For this exercise we calculated the minimum direct gaps of 11 crystals of three elements with vdW-DF-cx, using SIESTA, and collected the results in the table. Each crystal structure was first relaxed with rVV10, and the calculations started from these geometries. Unlike the other values, the mean atomic mass needs no calculation beyond the formula.

```
crystal           mean atomic mass (u)  minimum direct gap (eV)
ScB2N3 (Amm2)                    18.10                    0.802
Ge3Sn5O8 (Cm)                    58.71                    1.427
In2Ge2O5 (P-3m1)                 50.54                    0.349
Zn3GeO4 (R3m)                    41.60                    0.824
WMo3O12 (Pm)                     41.48                    2.229
AlB2N3 (Amm2)                    15.10                    2.540
GeSn3O4 (Cm)                     61.59                    1.642
Sc2Ge2O5 (P-3m1)                 35.02                    1.060
Cr3WO12 (Pm)                     33.24                    1.381
Lu2Ge2O5 (P-3m1)                 63.91                    0.860
B2PN (C2/m)                      16.65                    1.221
```

Of the crystals in the table, AlB2N3 has the largest minimum direct gap, 2.540 eV, and In2Ge2O5 has the smallest, 0.349 eV. In this table the mean atomic mass and the minimum direct gap show no clear relation to each other.

Although Zn3GeO4 and WMo3O12 agree closely in mean atomic mass (41.60 u and 41.48 u), the minimum direct gap of Zn3GeO4 is 0.824 eV and that of WMo3O12 is 2.229 eV. If we take only the 6 crystals that contain germanium, we find a mean minimum direct gap of 1.027 eV, compared with 1.635 eV for all others.